What follows is a table of effective hole mass, mean nearest-neighbour distance and shear modulus for 9 crystals of space group Cm, computed with r2SCAN+D3(BJ) in the unnamed plane-wave code.

| crystal | hole mass (mₑ) | mean nearest-neighbour distance (Å) | shear modulus (GPa) |
|---|---|---|---|
| In4AsP3 | 0.141 | 2.5540 | 33 |
| Ga4Te2SeS | 0.331 | 2.4560 | 17 |
| Al4AsP3 | 0.342 | 2.3699 | 50 |
| Ga4TeSe2S | 0.352 | 2.4367 | 19 |
| Ga2SeS | 0.403 | 2.3762 | 21 |
| Ga4SeS3 | 0.446 | 2.3436 | 22 |
| WMoO4 | 0.491 | 2.0175 | 64 |
| Sc2AlInN4 | 0.552 | 2.1517 | 144 |
| Hg3BiSbS2Cl8 | 2.979 | 2.5355 | 11 |

For Hg3BiSbS2Cl8 the shear modulus is 11 GPa, the lowest in the set, whereas Sc2AlInN4 reaches 144 GPa, the highest. Mostly, the crystals with a higher shear modulus show a smaller mean nearest-neighbour distance. Against the tendency, In4AsP3 and Ga4TeSe2S stand the other way round in mean nearest-neighbour distance: In4AsP3 has the higher shear modulus (33 GPa vs. 19 GPa), but a mean nearest-neighbour distance of 2.5540 Å, which is larger than 2.4367 Å. Averaged over the 5 crystals that contain sulfur, the shear modulus is 18 GPa, compared with 73 GPa for the rest.